# Crystals that contain indium: formation energy, shear modulus and longitudinal speed of sound

For 8 crystals that contain indium, the table gives the formation energy, shear modulus and longitudinal speed of sound as calculated with PBEsol using the unnamed plane-wave code.

| crystal | structure | formation energy (eV/atom) | shear modulus (GPa) | longitudinal speed of sound (km/s) |
|---|---|---|---|---|
| Al2InN3 | P-3m1 | -0.72 | 154.00 | 8.50 |
| YV2InO8 | I-4 | -2.55 | 48.97 | 6.46 |
| AlIn3S6 | R3 | -0.71 | 30.47 | 5.25 |
| Al2GaIn2As5 | R3m | -0.29 | 33.67 | 4.73 |
| LiInCo4Se8 | F-43m | -0.44 | 32.13 | 4.47 |
| AlGaIn2Se6 | R3 | -0.53 | 21.69 | 4.15 |
| In7Sb6As | R3m | -0.08 | 20.98 | 3.57 |
| InAgAu | half-Heusler | -0.06 | 1.68 | 2.90 |

Where the shear modulus is higher, the longitudinal speed of sound is usually higher as well. Al2GaIn2As5 runs against this: its shear modulus is higher than that of AlIn3S6 (33.67 GPa against 30.47 GPa), yet its longitudinal speed of sound is lower (4.73 km/s against 5.25 km/s). The highest longitudinal speed of sound is found for Al2InN3 and the lowest for InAgAu, with 8.50 km/s and 2.90 km/s.